We calculated mean nearest-neighbour distance, Fermi velocity and formation energy for 12 crystals of space group P-6m2. The method was RPBE. The program was VASP. The results are listed below. Mean atomic masses were not calculated by the method. They are taken from the formula.

```
crystal	mean nearest-neighbour distance (Å)	mean Fermi velocity (×10⁵ m/s)	mean atomic mass (u)	formation energy (eV/atom)
NbMoN2	2.1977	3.6	54	-0.39
VMoN2	2.1198	3.5	44	-0.47
AlGaSbN	2.4106	2.9	58	0.74
HfTa3	2.9776	3.3	180	0.28
ZrHfN2	2.2915	5.6	74	-1.54
TaMoN2	2.2045	3.2	76	-0.37
HfNb3	2.9702	3.5	114	0.28
HfMoN2	2.2130	2.7	76	-0.66
TiAlW	2.6607	4.8	86	-0.04
TaNbC2	2.2494	4.4	74	-0.52
HfTaC2	2.2730	4.0	96	-0.68
HfNbN2	2.2539	4.4	75	-1.17
```

Where the mean atomic mass is higher, the mean nearest-neighbour distance is usually larger too. Compare TaMoN2 with AlGaSbN. The mean atomic mass of TaMoN2, 76 u, is higher than the 58 u of AlGaSbN. The mean nearest-neighbour distance of TaMoN2, 2.2045 Å, is smaller than the 2.4106 Å of AlGaSbN. This goes against the tendency. A further case runs against the tendency. For HfMoN2, the mean atomic mass is 76 u, and for ZrHfN2 it is 74 u. The mean nearest-neighbour distance of HfMoN2 is smaller, at 2.2130 Å compared to 2.2915 Å for ZrHfN2. The series VMoN2 2.1198 Å, NbMoN2 2.1977 Å, TaMoN2 2.2045 Å replaces one element by the next one down its group. Each step raises the mean nearest-neighbour distance. The mean nearest-neighbour distance ranges from 2.1198 Å for VMoN2 to 2.9776 Å for HfTa3.